We calculated the volume per atom, transverse speed of sound and band gap of 10 crystals that contain magnesium with r2SCAN, using the unnamed plane-wave code, and collect the results here.

| crystal | structure | volume per atom (Å³) | transverse speed of sound (km/s) | band gap (eV) |
|---|---|---|---|---|
| ThMg2 | cubic Laves | 26.1 | 1.839 | 0.000 |
| LaMg2 | cubic Laves | 28.3 | 2.424 | 0.000 |
| MgS | wurtzite | 22.7 | 3.187 | 4.150 |
| NaMgF3 | Cmcm | 10.9 | 3.480 | 7.914 |
| Mg2AsH | P4/mmm | 16.1 | 3.759 | 0.000 |
| Mg2SnO4 | spinel | 11.2 | 3.870 | 2.728 |
| Mg2SnO4 | Imma | 11.5 | 3.969 | 3.461 |
| MgGa2O4 | Imma | 10.1 | 4.351 | 3.446 |
| MgZnO2 | P4/mmm | 9.5 | 4.406 | 2.336 |
| Mg2ZnO3 | P2_1/m | 9.4 | 4.767 | 3.882 |

The transverse speed of sound spans from 1.839 km/s for ThMg2 to 4.767 km/s for Mg2ZnO3. The transverse speed of sound and the volume per atom tend to move in opposite directions, so a higher transverse speed of sound usually comes with a smaller volume per atom. One exception is Mg2SnO4 (Imma), with a transverse speed of sound of 3.969 km/s and a volume per atom of 11.5 Å³, compared with NaMgF3, with a transverse speed of sound of 3.480 km/s and a volume per atom of 10.9 Å³. Its transverse speed of sound is higher, but its volume per atom is larger.